**Computed band gaps of crystals of space group R3**

This table holds band gaps of 11 crystals of space group R3. None of it is measured. I calculated everything with MS2 in GPAW. All structures had been relaxed with PBEsol first. The mean atomic mass is not a calculated result. It follows from the formula.

\begin{tabular}{lrr}
\hline
crystal & mean atomic mass (u) & band gap (eV) \\
\hline
Al2Se3 & 58 & 1.8 \\
AlGaIn2S6 & 52 & 1.5 \\
LaScIn2O6 & 51 & 2.9 \\
Co4Si3Ge & 49 & 0.0 \\
ScIn3O6 & 49 & 2.4 \\
Li2WGeS6 & 46 & 0.2 \\
AlInO3 & 38 & 2.9 \\
LuAl3O6 & 35 & 5.5 \\
CaAlSnBO6 & 29 & 3.4 \\
Al3InO6 & 29 & 4.0 \\
Al3GaO6 & 25 & 5.2 \\
\hline
\end{tabular}

Crystals with a larger band gap mostly have a lower mean atomic mass. One exception: Al2Se3 has a larger band gap than Co4Si3Ge, 1.8 eV against 0.0 eV, but its mean atomic mass is higher, 58 u against 49 u.